Each of the 16 single layers in the table was calculated with LDA using Quantum ESPRESSO, and the columns give their electron affinity, band gap and ionisation energy. The crystal structures used here had been relaxed beforehand with rev-vdW-DF2.

```json
[
  {"crystal": "WBr2O2", "electron affinity (eV)": 6.417, "band gap (eV)": 0.57, "ionisation energy (eV)": 6.986},
  {"crystal": "PbI2", "electron affinity (eV)": 4.163, "band gap (eV)": 2.41, "ionisation energy (eV)": 6.574},
  {"crystal": "MnCl2", "electron affinity (eV)": 5.071, "band gap (eV)": 1.31, "ionisation energy (eV)": 6.384},
  {"crystal": "Sc2Ge2S5", "electron affinity (eV)": 5.307, "band gap (eV)": 0.98, "ionisation energy (eV)": 6.291},
  {"crystal": "PbHClO", "electron affinity (eV)": 2.982, "band gap (eV)": 3.26, "ionisation energy (eV)": 6.245},
  {"crystal": "WS2", "electron affinity (eV)": 4.076, "band gap (eV)": 1.87, "ionisation energy (eV)": 5.946},
  {"crystal": "ZnPtO2", "electron affinity (eV)": 5.321, "band gap (eV)": 0.62, "ionisation energy (eV)": 5.945},
  {"crystal": "GeBi2Te4", "electron affinity (eV)": 4.488, "band gap (eV)": 0.93, "ionisation energy (eV)": 5.419},
  {"crystal": "WSe2", "electron affinity (eV)": 3.757, "band gap (eV)": 1.61, "ionisation energy (eV)": 5.370},
  {"crystal": "PbSb2Te4", "electron affinity (eV)": 4.614, "band gap (eV)": 0.72, "ionisation energy (eV)": 5.332},
  {"crystal": "SiC", "electron affinity (eV)": 2.808, "band gap (eV)": 2.48, "ionisation energy (eV)": 5.285},
  {"crystal": "GeS", "electron affinity (eV)": 3.635, "band gap (eV)": 1.53, "ionisation energy (eV)": 5.162},
  {"crystal": "MoTe2", "electron affinity (eV)": 3.968, "band gap (eV)": 1.12, "ionisation energy (eV)": 5.091},
  {"crystal": "WMoTe4", "electron affinity (eV)": 3.900, "band gap (eV)": 1.10, "ionisation energy (eV)": 5.000},
  {"crystal": "Si3H", "electron affinity (eV)": 3.949, "band gap (eV)": 0.79, "ionisation energy (eV)": 4.737},
  {"crystal": "Pb2TeSe", "electron affinity (eV)": 3.886, "band gap (eV)": 0.80, "ionisation energy (eV)": 4.686}
]
```

If the crystals are compared in pairs, the one with the larger electron affinity mostly has the smaller band gap. MnCl2 and Si3H show that the rule can fail. The electron affinity is larger for MnCl2 (5.071 eV) than for Si3H (3.949 eV), whereas the band gap is larger for MnCl2 (1.31 eV) than for Si3H (0.79 eV). Another case of this kind is PbI2 compared with Pb2TeSe. Although the electron affinity of PbI2 (4.163 eV) is larger than that of Pb2TeSe (3.886 eV), the band gap of PbI2 (2.41 eV) is larger than that of Pb2TeSe (0.80 eV).